**Crystals of space group C2/m: calculated density and Young's modulus**

Here we present density and Young's modulus for 8 crystals of space group C2/m, all calculated with PET-MAD-S 1.6 in UPET.

\begin{tabular}{lrr}
\hline
crystal & density (g/cm³) & Young's modulus (GPa) \\
\hline
HfNb3N4 & 9.534 & 457 \\
Ti5C2N3 & 5.164 & 425 \\
Hf4TiC5 & 11.301 & 418 \\
Ta3V2C5 & 11.334 & 372 \\
Ta2NbSi6 & 7.995 & 314 \\
Ti2WSi6 & 6.024 & 261 \\
HfGeN2 & 8.685 & 198 \\
Li2PdPt2SN8 & 7.259 & 154 \\
\hline
\end{tabular}

No clear trend links the Young's modulus to the density within this table. For Ti5C2N3 and Hf4TiC5, the Young's modulus is almost the same (425 GPa and 418 GPa), while the density differs markedly (5.164 g/cm³ and 11.301 g/cm³). The 3 crystals that contain hafnium have a mean density of 9.840 g/cm³, compared with 7.555 g/cm³ for the rest. At the two ends of the density range sit Ta3V2C5, with 11.334 g/cm³, and Ti5C2N3, with 5.164 g/cm³.